### Table of mean nearest-neighbour distance, ionisation energy and minimum direct gap for films with (010) faces

Listed below are 11 films with (010) faces with their mean nearest-neighbour distance, ionisation energy and minimum direct gap. All values were calculated with PBE in Quantum ESPRESSO.

| crystal | crystal structure | film | mean nearest-neighbour distance (Å) | ionisation energy (eV) | minimum direct gap (eV) |
|---|---|---|---|---|---|
| YSc2N3(010) | Immm | 4.7 Å | 2.17 | 3.1 | 0.55 |
| GaInAsP(010) | Pmc2_1 | 21.5 Å | 2.47 | 4.8 | 0.57 |
| Na2Au2TeSe(010) | Amm2 | 4.7 Å | 2.68 | 3.8 | 0.67 |
| TiSnO4(010) | – | 10 Å, O at the surface | 1.98 | 7.1 | 1.50 |
| Ga2In3As5(010) | Cm | 4.2 Å | 2.52 | 5.1 | 1.65 |
| HfGeO4(010) | Cmmm | 6.7 Å | 1.92 | 7.4 | 2.04 |
| GaAlN2(010) | Pmc2_1 | 5.5 Å | 1.85 | 5.7 | 2.39 |
| Y2O3(010) | Pbcn | 5.8 Å | 2.18 | 5.4 | 2.77 |
| TaNbO5(010) | Cm | 3.9 Å | 1.86 | 6.7 | 2.85 |
| TiO2(010) | Pnma | 7.5 Å | 1.82 | 7.7 | 3.29 |
| Cs4RbF5(010) | C2/m | 4.3 Å | 2.71 | 5.3 | 4.42 |

Where the mean nearest-neighbour distance is larger, the ionisation energy is mostly lower. This does not hold for Cs4RbF5(010) and YSc2N3(010). The mean nearest-neighbour distance of Cs4RbF5(010) is larger (2.71 Å against 2.17 Å), but its ionisation energy is higher, at 5.3 eV against 3.1 eV. Likewise, TiSnO4(010) does not follow the tendency when set beside GaAlN2(010). At 1.98 Å, its mean nearest-neighbour distance is larger than the 1.85 Å of GaAlN2(010), while its ionisation energy (7.1 eV) is higher than that of GaAlN2(010) (5.7 eV).